**The effective hole mass, minimum direct gap and effective electron mass of crystals of three elements**

The table lists the effective hole mass, minimum direct gap and effective electron mass of 8 crystals of three elements, calculated with PBEsol in FLEUR. All structures had been relaxed with r2SCAN prior to the calculations reported here.

```
crystal                hole mass (mₑ)  minimum direct gap (eV)  electron mass (mₑ)
RbLi2Sb (Heusler)                0.22                     1.36               0.424
HfPdGe (half-Heusler)            0.44                     1.48               0.634
SrCa2As2 (P-3m1)                 0.49                     1.66               0.664
Sr3SeS2 (P-3m1)                  0.53                     2.70               0.404
TiCoBi (half-Heusler)            0.66                     1.60               2.095
Na2AgI3 (P-3m1)                  0.89                     2.32               0.234
LiAgCl2 (R-3m)                   1.00                     2.79               0.374
Rb2PtCl6 (Fm-3m)                 2.65                     1.76               0.723
```

- On the whole, the effective hole mass increases with the minimum direct gap, though the trend admits exceptions.
- Take Sr3SeS2 and Rb2PtCl6. The minimum direct gap of Sr3SeS2 is larger, 2.70 eV against 1.76 eV, but its effective hole mass, 0.53 mₑ, is smaller than that of Rb2PtCl6, 2.65 mₑ.
- Among the crystals listed, LiAgCl2 has the largest minimum direct gap, at 2.79 eV, and RbLi2Sb the smallest minimum direct gap, at 1.36 eV.